Computed distance to the site's neighbours and change in volume per atom for a set of silver-doped crystals that contain tellurium

For 8 silver-doped crystals that contain tellurium, the distance to the site's neighbours and change in volume per atom were computed with PBEsol. The program used was the unnamed code. The table summarises the results.

```
crystal        crystal structure                      defect  mean distance to neighbours (Å)  change in volume (%)
CdCu2SnTe2Se2               Fmm2  Ag-doped, cell of 32 atoms                             2.65                  1.42
ZnHgTeSe                     R3m  Ag-doped, cell of 28 atoms                             2.66                  0.47
Zn5Te4Se                     R3m  Ag-doped, cell of 40 atoms                             2.69                  0.27
Cu3SbTe4                   I-42m  Ag-doped, cell of 32 atoms                             2.70                  1.32
Cd3Hg3Te4Se2                  Cm  Ag-doped, cell of 24 atoms                             2.70                 −1.34
MgCu2GeTe4                 I-42m  Ag-doped, cell of 40 atoms                             2.72                  1.07
InCuTe2                    I-42d  Ag-doped, cell of 32 atoms                             2.72                  1.41
Mg2Zn3Te5                    R3m  Ag-doped, cell of 30 atoms                             2.73                  0.44
```

If we compare distance to the site's neighbours and change in volume per atom, no consistent pattern emerges in this set. Of the crystals in the table, Ag-doped CdCu2SnTe2Se2 has the largest change in volume per atom, 1.42 %, and Ag-doped Cd3Hg3Te4Se2 has the smallest, −1.34 %.